Calculated mean nearest-neighbour distance and density for crystals of space group Amm2

The data set contains 6 crystals of space group Amm2. For each, the mean nearest-neighbour distance and density were calculated with PBEsol, using GPAW 26.7.0.

| crystal | mean nearest-neighbour distance (Å) | density (g/cm³) |
|---|---|---|
| Y4Al4SiGe3 | 2.75 | 4.99 |
| In4SbAs2P | 2.61 | 5.48 |
| CdCu2SnTeSe3 | 2.47 | 5.92 |
| Hf2Si2Ge3C | 2.20 | 6.84 |
| HgSn3Te3Se | 2.87 | 7.14 |
| Ni3Ag3Sn2 | 2.66 | 10.02 |

The mean nearest-neighbour distance ranges from 2.20 Å for Hf2Si2Ge3C to 2.87 Å for HgSn3Te3Se. Within the present data, the mean nearest-neighbour distance gives little indication of the density.